## Table of band gaps for crystals of space group Cm

We calculated the band gaps of 9 crystals of space group Cm with LDA as implemented in SIESTA 5.4.2, and the values are collected in the table. All crystal structures had been relaxed with PBE+D3(BJ) before these calculations. Unlike the other columns, the mean atomic mass was derived from the chemical formula rather than from the calculations.

| crystal | mean atomic mass (u) | band gap (eV) |
|---|---|---|
| In6TeSe2S3 | 89.2 | 0.2 |
| ScB7N8 | 14.5 | 0.9 |
| Al6TeSe2S3 | 45.3 | 1.1 |
| PtSeS | 102.0 | 0.0 |
| Ga6TeSe2S3 | 66.7 | 0.8 |
| ReMo3Se2S6 | 68.7 | 0.0 |
| WMo2Se2S4 | 73.5 | 0.7 |
| NbMoSeS3 | 60.7 | 0.0 |
| BiSb3Te3Se3 | 119.4 | 0.0 |

- Crystals with a larger band gap generally had a lower mean atomic mass, although the trend was not strict.
- The trend was broken by WMo2Se2S4 and NbMoSeS3: although the band gap was larger for WMo2Se2S4 (0.7 eV) than for NbMoSeS3 (0.0 eV), the mean atomic mass of WMo2Se2S4 was higher, at 73.5 u against 60.7 u.
- The series Al6TeSe2S3 1.1 eV, Ga6TeSe2S3 0.8 eV, In6TeSe2S3 0.2 eV differed only in one element, taken from successive rows of the same group, and the band gap declined monotonically.